## A table of band gap and in-plane Young's modulus for single layers that contain sulfur

What the table holds is the band gap and in-plane Young's modulus of 11 single layers that contain sulfur, and every value comes from a PBE calculation run in VASP 6.6.1.

```
crystal   band gap (eV)  in-plane Young's modulus (N/m)
TaWSeS3           0.000                          113.94
Re2SeS3           0.000                           99.50
VS2               0.000                           92.58
SnBiSbS4          0.688                           86.13
VSeS              0.000                           83.14
ZnSnS2            1.747                           56.85
Cd2SeS            0.345                           56.21
ZnS               2.546                           44.47
MgSnS2            1.530                           34.74
Au2SO4            1.726                           28.48
HgSnS2            0.476                           26.20
```

Of all the crystals here, TaWSeS3 gives the highest in-plane Young's modulus, 113.94 N/m, and HgSnS2 the lowest in-plane Young's modulus, 26.20 N/m. Most of the time, the crystal with the higher in-plane Young's modulus is the one with the smaller band gap. One exception is ZnSnS2 against HgSnS2: ZnSnS2 has the higher in-plane Young's modulus (56.85 N/m against 26.20 N/m), yet its band gap is larger, 1.747 eV against 0.476 eV.